Table of volume per atom and density for elemental crystals

PBEsol calculations in the unnamed plane-wave code supply the volume per atom and density for the 9 elemental crystals of this table.

| crystal | structure | volume per atom (Å³) | density (g/cm³) |
|---|---|---|---|
| Tl | Cmce | 32.72 | 10.37 |
| Pb | I4/mmm | 30.13 | 11.42 |
| Ge | Cm | 22.82 | 5.29 |
| Cd | Cmce | 22.46 | 8.31 |
| Ti | Pm-3n | 16.67 | 4.77 |
| Pd | P6/mmm | 15.74 | 11.23 |
| P | hcp | 14.57 | 3.53 |
| P | bcc | 13.69 | 3.76 |
| C | bcc | 6.42 | 3.11 |

Of the crystals listed, Pb has the highest density, at 11.42 g/cm³, and C the lowest, at 3.11 g/cm³. A larger volume per atom mostly goes with a higher density. Ge runs against this: its volume per atom is larger than that of Pd (22.82 Å³ against 15.74 Å³), yet its density is lower (5.29 g/cm³ against 11.23 g/cm³). Density is the mean atomic mass divided by the volume per atom. With the mass in u and the volume in Å³, multiplying by 1.6605 gives g/cm³.